Elastic constant C13, density and Young's modulus for a set of crystals that contain magnesium

The elastic constant C13, density and Young's modulus given below were computed for 11 crystals that contain magnesium at the MACE-MPA-0 level, with MACE used for all runs.

```
crystal      structure  C13 (GPa)  density (g/cm³)  Young's modulus (GPa)
La2MgGeO6       P4/mmm      103.4             6.55                 238.93
MgCd2N2         I4/mmm       55.7             6.04                  62.85
Mg2HfSiO6           R3       63.5             5.68                 219.67
Mg3Hg5SeS7        P3m1       33.9             5.50                  41.53
MgCu2Si       P6_3/mmc       38.8             5.19                  45.41
MgCu4O5            R3m       98.2             5.06                  52.59
Li2Mg4CoAu        R-3m       19.8             4.50                  68.62
MgAl3GaCuO8        R3m       99.5             4.35                 206.17
Mg2ZrTiO6       P4/mmm      103.2             3.70                 173.97
MgBe3O4           P3m1       87.2             2.89                 201.14
Mg3AsP           P-3m1       32.6             2.86                  39.61
```

Young's modulus and elastic constant C13 follow each other loosely: the crystals with a higher Young's modulus are mostly those with a higher elastic constant C13. An exception is found for Mg2HfSiO6 and Mg2ZrTiO6: Mg2HfSiO6 has the higher Young's modulus of the two (219.67 GPa against 173.97 GPa), yet its elastic constant C13 is lower (63.5 GPa against 103.2 GPa). The lowest elastic constant C13 is obtained for Li2Mg4CoAu (19.8 GPa) and the highest elastic constant C13 for La2MgGeO6 (103.4 GPa).